For 17 crystals that contain oxygen, I give the density and volume per atom below. These are calculated values, obtained with PBEsol as implemented in VASP. I took the mean atomic mass from the formula, not from the calculations.

```
crystal        structure  mean atomic mass (u)  density (g/cm³)  volume per atom (Å³)
PbO          zinc blende                 111.6             8.57                  21.6
Ag5Pb2O6           P-31m                  80.7             8.96                  15.0
HfO2              P6_3mc                  70.2             8.62                  13.5
SnO                 Cmce                  67.4             6.58                  17.0
La2O3               P321                  65.2             4.85                  22.3
Ta2O5               Pmmm                  63.1             8.03                  13.1
AgO                 Cccm                  61.9             7.22                  14.2
Ge2SnO3             P3m1                  52.0             5.66                  15.3
BeCd2O3             Cmmm                  47.0             6.27                  12.4
TiPdO3            I4/mcm                  40.5             6.20                  10.8
RbCdCO3F           P-6m2                  39.6             4.52                  14.5
Ga2GeO4           P4/mmm                  39.4             5.71                  11.5
BaSr3Ti4O12        Im-3m                  39.2             5.41                  12.0
NiO             P4_2/mnm                  37.3             5.74                  10.8
Al2O3               Amm2                  20.4             2.94                  11.5
ScHO2           P6_3/mmc                  19.5             3.25                   9.9
LiH3O2              Imm2                   7.0             1.65                   7.0
```

I find the largest volume per atom for La2O3 (22.3 Å³) and the smallest for LiH3O2 (7.0 Å³). The volume per atom and the mean atomic mass tend to rise together in this table. Compare Ge2SnO3 with HfO2: Ge2SnO3 has the larger volume per atom (15.3 Å³ versus 13.5 Å³), but a mean atomic mass (52.0 u) that is lower than that of HfO2 (70.2 u). La2O3 compared with Ag5Pb2O6 is a further case. Its volume per atom is larger (22.3 Å³ vs. 15.0 Å³), and its mean atomic mass is nevertheless lower (65.2 u vs. 80.7 u).